### Effective hole mass and band gap for a set of crystals of three elements

Calculations with optB88-vdW in SIESTA give the effective hole mass and band gap of the 8 crystals of three elements listed here. All structures used here had previously been relaxed with PBEsol. Mean atomic masses are given for reference. They follow from the chemical formulas and are not results of the calculations.

```
crystal   structure  hole mass (mₑ)  band gap (eV)  mean atomic mass (u)
HfZnO3          R3c           2.442           3.82                 58.37
HfTi3O8          P2           2.047           2.79                 37.51
MgCrO4         Cmcm           2.042           2.38                 23.38
Al6As5P          Cm           0.268           1.58                 47.29
Al3As2P          Cc           0.288           1.58                 43.63
Ta3SbO10       Pmm2           2.020           1.01                 58.90
Ga4As3P         R3m           0.099           0.65                 66.83
Cd5Te4Se        R3m           0.130           0.39                115.14
```

There is a tendency for a larger effective hole mass to go with a larger band gap. One counterexample is Ta3SbO10, whose effective hole mass of 2.020 mₑ is larger than that of Al6As5P (0.268 mₑ), although its band gap, 1.01 eV, is smaller than the 1.58 eV of Al6As5P. Of the crystals in the table, HfZnO3 has the largest effective hole mass at 2.442 mₑ, and Ga4As3P has the smallest, at 0.099 mₑ.